## Crystals of space group I-4m2: band gap and effective electron mass

The table below lists the band gap and effective electron mass of 9 crystals of space group I-4m2, calculated with mBJ in VASP 6.6.1. Before these calculations, the structures had been relaxed with a different method, PBEsol. The mean atomic mass is not a calculated result. It follows directly from the formula.

| crystal | band gap (eV) | electron mass (mₑ) | mean atomic mass (u) |
|---|---|---|---|
| SiGeO4 | 5.1 | 0.441 | 27.45 |
| Zr2TiSiO8 | 4.5 | 1.856 | 32.20 |
| ZrSi2SnO8 | 4.5 | 0.533 | 32.84 |
| Al2BAsP2 | 1.4 | 0.407 | 33.61 |
| ScTaSi2O8 | 5.1 | 2.829 | 34.17 |
| TiSiSn2O8 | 3.9 | 0.604 | 36.78 |
| ZrHfSiPbO8 | 3.4 | 1.066 | 52.75 |
| ZnCd2Se3 | 2.1 | 0.177 | 87.85 |
| Y2TeSe2 | 0.9 | 0.313 | 92.67 |

Among these crystals, ZnCd2Se3 has the smallest effective electron mass (0.177 mₑ) and ScTaSi2O8 the largest (2.829 mₑ). Compare the band gap and effective electron mass columns: a larger band gap tends to go with a larger effective electron mass. ZrHfSiPbO8 and SiGeO4 break the rule: SiGeO4 has a larger band gap (5.1 eV against 3.4 eV) and still a smaller effective electron mass (0.441 mₑ against 1.066 mₑ).